## Sheets that contain antimony: mean nearest-neighbour distance, layer spacing and energy above the bulk

The data set covers 6 sheets that contain antimony. For each of them the table gives the mean nearest-neighbour distance, layer spacing and energy above the bulk, calculated with PET-OMat-S+D3(BJ) in UPET 0.3.1.

| crystal | form | mean nearest-neighbour distance (Å) | layer spacing (Å) | energy above the bulk (J/m²) |
|---|---|---|---|---|
| Bi2Sb4Te6Se3 | 2 layers | 2.986 | 9.9397 | 0.39 |
| BiSb3Te6 | 2 layers | 3.023 | 10.1306 | 0.39 |
| InBi2SbTe3Se3 | 2 layers | 2.868 | 9.7166 | 0.40 |
| BiSb3Te5Se | 3 layers | 2.973 | 9.9102 | 0.42 |
| ScSb3Te2Se4 | 2 layers | 2.805 | 9.7031 | 0.47 |
| Sb2Se3 | 2 layers | 2.675 | 5.9843 | 0.53 |

Crystals with a higher energy above the bulk mostly have a smaller mean nearest-neighbour distance. Against this tendency, the mean nearest-neighbour distance of BiSb3Te5Se (2.973 Å) is larger than that of InBi2SbTe3Se3 (2.868 Å), although BiSb3Te5Se has a higher energy above the bulk (0.42 J/m² against 0.40 J/m²).